Minimum direct gap, elastic constant C13 and mean nearest-neighbour distance across crystals of space group P3m1

For 10 crystals of space group P3m1 I calculated the minimum direct gap, elastic constant C13 and mean nearest-neighbour distance with r2SCAN, using VASP. The results are in the table below. I took the mean atomic mass straight from the formula, not from the calculations.

| crystal | minimum direct gap (eV) | C13 (GPa) | mean atomic mass (u) | mean nearest-neighbour distance (Å) |
|---|---|---|---|---|
| Mg2CdTe2Se | 1.7 | 28 | 82.53 | 2.696 |
| Cd4TeSe3 | 0.6 | 34 | 101.77 | 2.680 |
| AlGaSbAs | 0.7 | 27 | 73.35 | 2.514 |
| AgGaS2 | 1.5 | 52 | 60.43 | 2.442 |
| YScInN3 | 2.4 | 94 | 48.45 | 2.323 |
| YScGaN3 | 2.2 | 98 | 40.93 | 2.251 |
| YScAlN3 | 1.9 | 93 | 33.81 | 2.221 |
| MgTiN2 | 2.1 | 78 | 25.05 | 2.022 |
| ScGa2N3 | 2.4 | 94 | 37.74 | 1.974 |
| Ga2InN3 | 0.8 | 90 | 49.38 | 1.972 |

Of all entries, YScGaN3 has the highest elastic constant C13, at 98 GPa, and AlGaSbAs has the lowest, at 27 GPa. Sorting by minimum direct gap puts the crystals roughly, but not exactly, in order of rising elastic constant C13. One case against the trend: for Mg2CdTe2Se the minimum direct gap is 1.7 eV and the elastic constant C13 is 28 GPa, for Ga2InN3 the minimum direct gap is 0.8 eV and the elastic constant C13 is 90 GPa. The larger minimum direct gap here comes with the lower elastic constant C13. YScAlN3 93 GPa, YScGaN3 98 GPa, YScInN3 94 GPa: here the elastic constant C13 shows no steady trend down the group. For the crystals that contain nitrogen, 6 in all, the elastic constant C13 averages 91 GPa. For the remaining ones it averages 35 GPa.